Below are the band gap and lattice parameter a of 7 crystals of space group I-43m. All values come from PBEsol calculations run in GPAW.

```
crystal   band gap (eV)  a (Å)
K3SbS4              2.1   7.65
K3SbTe4             0.2   8.38
Na3AsS4             1.4   6.99
Na3BiSe4            0.0   7.43
Na3SbS4             1.9   7.10
Na3PS4              2.1   6.92
Na3SbO3             3.1   9.48
```

Knowing the lattice parameter a of a crystal here says little about its band gap. Across the table, Na3SbO3 is at the top end of the band gap range with 3.1 eV, and Na3BiSe4 is at the bottom end with 0.0 eV. Replacing one element down its group gives no steady trend in the band gap: Na3PS4 2.1 eV, Na3AsS4 1.4 eV, Na3SbS4 1.9 eV.